### Calculated effective electron mass and effective hole mass of crystals that contain tin

Using GPAW and LDA, we obtained the effective electron mass and effective hole mass of 8 crystals that contain tin, listed in the table that follows. Before the calculations reported here, each structure was relaxed with r2SCAN+D3(BJ). The mean atomic mass needs no calculation beyond the formula of each crystal.

| crystal | structure | electron mass (mₑ) | hole mass (mₑ) | mean atomic mass (u) |
|---|---|---|---|---|
| FeSn2C6N6 | P-3 | 3.039 | 3.234 | 29.96 |
| ZnSn7O8 | Pmm2 | 0.379 | 1.716 | 64.02 |
| Sn3Se5S | P31m | 0.313 | 1.090 | 87.01 |
| Sn3Se4S2 | P3m1 | 0.331 | 0.608 | 81.79 |
| Sn5Se7S3 | P3m1 | 0.345 | 0.544 | 82.84 |
| Sn2Se3S | P-3m1 | 0.325 | 0.540 | 84.40 |
| HfSn2SeS5 | P3m1 | 0.477 | 0.536 | 72.80 |
| Sn3Se4S2 | P-3m1 | 0.336 | 0.505 | 81.79 |

- On the whole, the mean atomic mass falls as the effective electron mass rises.
- The trend does not hold for Sn5Se7S3 and Sn3Se4S2 (P3m1). Although the effective electron mass of Sn5Se7S3 is larger (0.345 mₑ versus 0.331 mₑ), its mean atomic mass (82.84 u) is higher than that of Sn3Se4S2 (P3m1) (81.79 u).
- The effective electron mass ranges from 0.313 mₑ for Sn3Se5S to 3.039 mₑ for FeSn2C6N6.